For 9 crystals that contain niobium, the mean nearest-neighbour distance, shear modulus, bulk modulus and formation energy were calculated with PET-OMAD-S using UPET. The results are collected in the following table.

\begin{tabular}{lrrrr}
\hline
crystal & mean nearest-neighbour distance (Å) & shear modulus (GPa) & bulk modulus (GPa) & formation energy (eV/atom) \\
\hline
Nb2SiAs (P6\_3/mmc) & 2.536 & 72.24 & 149.26 & -0.5145 \\
Ta10NbV (C2/m) & 2.771 & 27.06 & 172.80 & 0.0166 \\
Nb2Mo (I4/mmm) & 2.751 & 53.50 & 179.70 & -0.1006 \\
NbMo (R-3m) & 2.706 & 42.38 & 198.99 & 0.2913 \\
TaNbW2 (C2/c) & 2.773 & 66.55 & 224.56 & -0.0340 \\
NbW3 (P2/m) & 2.745 & 97.63 & 258.02 & -0.0302 \\
TaNb4C5 (R-3m) & 2.220 & 138.60 & 275.16 & -0.6409 \\
NbVCN (P3m1) & 2.124 & 177.39 & 290.71 & -0.7934 \\
TaNbW2C2N2 (Pmm2) & 2.194 & 217.27 & 336.67 & -0.7495 \\
\hline
\end{tabular}

The largest mean nearest-neighbour distance in the table belongs to TaNbW2, at 2.773 Å. The smallest belongs to NbVCN, at 2.124 Å. In most cases, a crystal with a higher shear modulus has a smaller mean nearest-neighbour distance. The tendency does not hold for TaNbW2 and NbMo. Although the shear modulus of TaNbW2 is higher (66.55 GPa, compared with 42.38 GPa), its mean nearest-neighbour distance of 2.773 Å is larger than the 2.706 Å of NbMo.